# Formation energy and volume per atom in crystals of space group R-3c

The following table contains calculated formation energy and volume per atom for 20 crystals of space group R-3c. The calculations used PBE as implemented in VASP.

| crystal | formation energy (eV/atom) | volume per atom (Å³) |
|---|---|---|
| GaF3 | -2.582 | 12.5 |
| Sr4PdO6 | -2.223 | 15.2 |
| Ba3ErVS6 | -2.149 | 25.6 |
| Ba3DyFeS6 | -1.971 | 25.1 |
| Cs6Cl4O | -1.730 | 41.0 |
| Cs6Br4O | -1.650 | 45.6 |
| Ba3SmCrTe6 | -1.587 | 35.7 |
| Er3V2Se8 | -1.464 | 24.1 |
| Zr3O | -1.407 | 18.1 |
| Hf3O | -1.371 | 17.3 |
| Bi2O3 | -1.192 | 16.9 |
| KBiO3 | -1.095 | 15.4 |
| CuOsO3 | -0.705 | 10.6 |
| In2Se3 | -0.468 | 26.8 |
| HoFe3Si7 | -0.419 | 13.5 |
| Ag2Br3 | -0.351 | 27.3 |
| HoNi3Ge7 | -0.266 | 16.2 |
| Ag2I3 | -0.240 | 32.9 |
| Dy2Tl3Ni6 | -0.058 | 17.4 |
| IrH3 | 0.169 | 7.0 |

The formation energy is highest for IrH3, at 0.169 eV/atom, and lowest for GaF3, at -2.582 eV/atom. For these crystals, the formation energy and the volume per atom appear unrelated. The mean formation energy is -1.902 eV/atom for the 3 crystals that contain barium and -1.003 eV/atom for the rest.